Listed below are 12 crystals that contain manganese together with their maximum atomic spin moment and band gap, as calculated in the unnamed plane-wave code at the HSE03 level. We take the structures as relaxed with PBE, a separate method from the one behind the tabulated values. The mean atomic mass in the table is not a calculated result. It follows directly from the chemical formula.

| crystal | structure | max. spin moment of an atom (μB) | mean atomic mass (u) | band gap (eV) |
|---|---|---|---|---|
| MnAgO2 | P6_3/mmc | 3.592 | 49 | 0.00 |
| Mn3GaN | Pm-3m | 2.876 | 50 | 0.00 |
| Mn3GaP | Pm-3m | 3.646 | 53 | 0.00 |
| Ba2MnO3 | C2/c | 3.912 | 63 | 2.36 |
| MnO | R-3m | 4.252 | 35 | 2.66 |
| Li2Mn3CdO8 | R-3m | 2.705 | 30 | 2.69 |
| Na2MgMn3O8 | R-3m | 2.732 | 26 | 2.78 |
| Na2MnFeF6 | C2/m | 4.301 | 27 | 3.00 |
| NaLiMgMn3O8 | R3m | 2.701 | 25 | 3.08 |
| Li2MgMn3O8 | R-3m | 2.691 | 24 | 3.27 |
| NaMnO2 | C2/m | 3.297 | 27 | 3.74 |
| K2MgMnF6 | C2/m | 4.286 | 27 | 5.06 |

Averaged over the 4 crystals that contain magnesium, the band gap is 3.55 eV. For the remaining crystals it is 1.81 eV. The band gap and the mean atomic mass tend to move in opposite directions: a larger band gap mostly goes with a lower mean atomic mass. One case running against this is K2MgMnF6, whose band gap (5.06 eV) exceeds that of NaLiMgMn3O8 (3.08 eV) while its mean atomic mass (27 u) is higher than that of NaLiMgMn3O8 (25 u).